The table below lists the density of states near the Fermi level and work function of 12 films with (100) faces that contain carbon, all calculated with PBEsol in GPAW.

```
crystal          crystal structure                    film  DOS within 0.2 eV of the Fermi level (states/eV per atom)  work function (eV)
CaCO(100)                     I4mm                   5.4 Å                                                      0.678                 2.6
Ca5B2C3O5(100)                   –   9 Å, B at the surface                                                      0.471                 2.7
LaC2(100)                   I4/mmm                   7.8 Å                                                      0.343                 2.9
Ti4Si3C(100)                     –  13 Å, C at the surface                                                      0.444                 3.0
Ta2NbC3(100)                  C2/m                   6.7 Å                                                      0.322                 3.5
TaNbC2(100)                   C2/m                  11.1 Å                                                      0.295                 3.7
Nb2CN(100)                    Imm2                   7.6 Å                                                      0.729                 4.1
Ca5Si2C3O5(100)                  –  9 Å, Si at the surface                                                      0.543                 4.1
TaMoC2(100)                   Imm2                   5.9 Å                                                      0.505                 4.2
LuNi2B2C(100)               I4/mmm                   6.9 Å                                                      0.505                 4.4
MnCoTeC(100)                Pmn2_1                   4.4 Å                                                      0.832                 4.6
Si3C(100)                   Pmn2_1                   8.4 Å                                                      0.174                 4.9
```

Knowing the density of states near the Fermi level of a crystal in this set tells you little about its work function. The highest density of states near the Fermi level in the table belongs to MnCoTeC(100) (0.832 states/eV per atom). The lowest density of states near the Fermi level belongs to Si3C(100) (0.174 states/eV per atom).